Calculations with GFN1-xTB in tblite 0.8.0 yielded the outward shift of the neighbours and maximum shift of a host atom of 15 point defects in crystals that contain germanium, which are listed below.

```
crystal,crystal structure,defect,mean outward shift of neighbours (Å),max. shift of a host atom (Å)
SiGe2Sn,R3m,"Ge vacancy (next to 3 Si and 1 Sn), cell of 27 atoms",-0.519,2.10
Si3Ge3SnC,Cm,"C-on-Ge antisite (site 2 of 3), cell of 32 atoms",-0.369,0.42
Si3Ge4Sn,Amm2,"Sn vacancy, cell of 31 atoms",-0.314,0.41
Si5GeSn2,Cmm2,"Ge-on-Sn antisite, cell of 32 atoms",-0.137,0.36
GeSn,P3m1,"Sn vacancy (site 2 of 4), cell of 31 atoms",-0.358,0.36
Si3GeSnC3,P3m1,"Si vacancy (site 3 of 3), cell of 31 atoms",0.263,0.27
Si5Ge7Sn2,Imm2,"Si-on-Sn antisite, cell of 28 atoms",-0.178,0.20
SiGe5,Imm2,"Ge vacancy (next to 4 Ge), +1% biaxial strain in the (001) plane, cell of 29 atoms",-0.151,0.19
Si14GeSn,P-4m2,"Si-on-Sn antisite, cell of 64 atoms",-0.194,0.19
Si8Ge7Sn,R3m,"Sn-on-Si antisite (site 5 of 8), cell of 48 atoms",0.179,0.18
Si2GeSn3,P3m1,"Ge-on-Sn antisite (next to 3 Si and 1 Sn), cell of 24 atoms",-0.133,0.14
Ge7Sn,P3m1,"Ge vacancy (site 5 of 7), cell of 31 atoms",-0.078,0.12
Ge9Sn,R3m,"Ge vacancy (site 6 of 9), cell of 29 atoms",-0.077,0.12
Si2Ge2Sn,Cm,"Si-on-Ge antisite (next to 3 Si and 1 Sn), cell of 30 atoms",-0.045,0.07
Si4GeSn,P-1,"Si-on-Ge antisite, cell of 36 atoms",-0.053,0.06
```

As a rule, though not without exceptions, crystals whose maximum shift of a host atom is larger have a smaller outward shift of the neighbours. Not all crystals follow this pattern. The maximum shift of a host atom is larger for the Si vacancy in Si3GeSnC3 (0.27 Å) than for the Ge-on-Sn antisite in Si2GeSn3 (0.14 Å), whereas the outward shift of the neighbours of the Si vacancy in Si3GeSnC3 (0.263 Å) is larger than that of the Ge-on-Sn antisite in Si2GeSn3 (−0.133 Å). The Ge-on-Sn antisite in Si5GeSn2 and the Si-on-Sn antisite in Si14GeSn likewise do not follow the tendency. With 0.36 Å, the maximum shift of a host atom of the Ge-on-Sn antisite in Si5GeSn2 is larger than the 0.19 Å of the Si-on-Sn antisite in Si14GeSn, but its outward shift of the neighbours (−0.137 Å) is larger than that of the Si-on-Sn antisite in Si14GeSn (−0.194 Å). Among the crystals considered, the Si vacancy in Si3GeSnC3 has the largest outward shift of the neighbours (0.263 Å) and the Ge vacancy in SiGe2Sn the smallest (−0.519 Å).